The table listed the minimum direct gap, formation energy, maximum zone-centre phonon frequency without LO shift and minimum optical phonon frequency of 9 crystals that contain oxygen, calculated with r2SCAN in the unnamed code.

| crystal | structure | minimum direct gap (eV) | formation energy (eV/atom) | max. phonon at Γ, no LO shift (cm⁻¹) | min. optical phonon at Γ (cm⁻¹) |
|---|---|---|---|---|---|
| BaSr3O4 | Pm-3m | 2.932 | -2.8823 | 304 | 86.6 |
| MgZn2Cd3O6 | P31m | 0.768 | -1.5589 | 558 | 71.7 |
| Sr2Sb2S3O2 | C2/m | 1.437 | -1.7206 | 647 | -71.7 |
| Ca2SiO4 | I4/mmm | 5.714 | -3.1747 | 742 | 202.1 |
| Ba2LaTaO6 | C2/m | 4.237 | -3.3768 | 784 | 62.2 |
| NaTi2BiO6 | R3 | 3.187 | -2.6450 | 817 | 93.0 |
| LaYV2O8 | I-4 | 3.324 | -3.2609 | 848 | 117.6 |
| Li2TaNbO6 | R-3 | 3.452 | -2.8493 | 901 | -114.6 |
| MgTeH2O5 | C2/c | 3.217 | -1.4317 | 3336 | 55.5 |

Crystals with a larger minimum direct gap tended to have a lower formation energy. Not every crystal followed this tendency. MgTeH2O5, with a minimum direct gap of 3.217 eV, had a larger minimum direct gap than BaSr3O4 (2.932 eV), yet its formation energy of -1.4317 eV/atom was higher than the -2.8823 eV/atom of BaSr3O4. No crystal in the table exceeded MgTeH2O5 in formation energy, which came to -1.4317 eV/atom, and none fell below Ba2LaTaO6, at -3.3768 eV/atom. For NaTi2BiO6 the minimum direct gap came to 3.187 eV and for MgTeH2O5 to 3.217 eV, almost the same, yet the formation energy was -2.6450 eV/atom for NaTi2BiO6 and -1.4317 eV/atom for MgTeH2O5.

Where the table gave a negative phonon frequency, that frequency was imaginary, and the structure was therefore not stable in this form.